C-axis product of resistivity and mean free path and mean nearest-neighbour distance in crystals that contain palladium

The table lists c-axis product of resistivity and mean free path and mean nearest-neighbour distance for 6 crystals that contain palladium. All values were calculated with PBEsol in Quantum ESPRESSO 7.5.

```
crystal	structure	c-axis product of resistivity and mean free path (×10⁻¹⁶ Ω m²)	mean nearest-neighbour distance (Å)
InCuPd2	P3m1	15.3	2.65
Ti2Pd	I4/mmm	13.8	2.71
FePd	R-3m	11.8	2.64
YPd2Si2	I4/mmm	7.5	2.52
PdPtGe	I-4m2	6.6	2.51
Ni3Pd	P4/mmm	6.5	2.46
```

Mean nearest-neighbour distance and c-axis product of resistivity and mean free path tend to move together. Where the mean nearest-neighbour distance is larger, the c-axis product of resistivity and mean free path is mostly larger. Ti2Pd goes against this. Its mean nearest-neighbour distance is larger than that of InCuPd2, 2.71 Å against 2.65 Å. Yet its c-axis product of resistivity and mean free path is smaller: 13.8 ×10⁻¹⁶ Ω m² against 15.3 ×10⁻¹⁶ Ω m². Compare the two ends. Ti2Pd shows the largest mean nearest-neighbour distance, 2.71 Å. Ni3Pd shows the smallest mean nearest-neighbour distance, 2.46 Å.